### Volume per atom and minimum optical phonon frequency of crystals of three elements

Here are 13 crystals of three elements. Their volume per atom and minimum optical phonon frequency were calculated with PBEsol in the unnamed code.

| crystal | structure | volume per atom (Å³) | min. optical phonon at Γ (cm⁻¹) |
|---|---|---|---|
| ZnHgSe2 | Pna2_1 | 25.333 | 26.3 |
| Mg2SeS | P-4m2 | 24.298 | 96.8 |
| LaRu2As2 | I4/mmm | 18.285 | 97.5 |
| Ti2TaAl5 | P4/mmm | 15.754 | 104.6 |
| Al2PN | P3m1 | 14.941 | 144.7 |
| NiPtSi2 | Pmc2_1 | 13.321 | 79.2 |
| Zn2GeO3 | P3m1 | 13.084 | −49.5 |
| Ni2AgSi | Heusler | 12.158 | 175.2 |
| ZrZnO3 | R-3 | 11.534 | 122.4 |
| GaAlN2 | P-4m2 | 10.921 | 251.6 |
| RuWO4 | P-42_1m | 10.696 | 137.0 |
| Mg3ZnO4 | Cmmm | 9.441 | 151.6 |
| Si3GeO8 | Pmmm | 8.243 | 191.8 |

The minimum optical phonon frequency ranges from −49.5 cm⁻¹ for Zn2GeO3 to 251.6 cm⁻¹ for GaAlN2. A larger volume per atom usually goes with a lower minimum optical phonon frequency. LaRu2As2 and Zn2GeO3 go against this: LaRu2As2 has the larger volume per atom (18.285 Å³ vs 13.084 Å³), yet its minimum optical phonon frequency is higher (97.5 cm⁻¹ vs −49.5 cm⁻¹). Any negative phonon frequency in the table is really an imaginary frequency, so this form of the structure is not stable.